### On the densities of states near the Fermi level of crystals of three elements

For 9 crystals of three elements I calculated the densities of states near the Fermi level with optB86b-vdW, using VASP, and the following table sets out the results. Before these calculations, the structures had been relaxed with another method, namely r2SCAN+rVV10. I have included the mean atomic mass, but it was not calculated in the same sense as the other columns. It comes from the formula alone.

| crystal | structure | DOS within 0.2 eV of the Fermi level (states/eV per atom) | mean atomic mass (u) |
|---|---|---|---|
| TaPtTe4 | P2/m | 0.620 | 147.74 |
| Ti2TaSe6 | C2/m | 0.462 | 83.39 |
| TaMoTe4 | P2/m | 0.568 | 131.22 |
| TaPt2S6 | C2/m | 0.563 | 84.83 |
| Zr2TaS6 | C2/m | 0.344 | 61.75 |
| GeSb2S4 | R-3m | 0.380 | 63.48 |
| TaSnTe4 | P2/m | 0.400 | 135.01 |
| PtWS4 | P2/m | 0.458 | 84.53 |
| ZrTaTe4 | P2/m | 0.550 | 130.43 |

If I compare two crystals from the table, the one with the higher mean atomic mass more often than not has the higher density of states near the Fermi level. Compare TaSnTe4 and TaPt2S6. The mean atomic mass is 135.01 u for TaSnTe4 and 84.83 u for TaPt2S6, the density of states near the Fermi level 0.400 states/eV per atom and 0.563 states/eV per atom. Here the crystal with the higher mean atomic mass has the lower density of states near the Fermi level, contrary to the trend. Among the 3 crystals that contain platinum, the density of states near the Fermi level averages 0.547 states/eV per atom. Among the others it averages 0.451 states/eV per atom.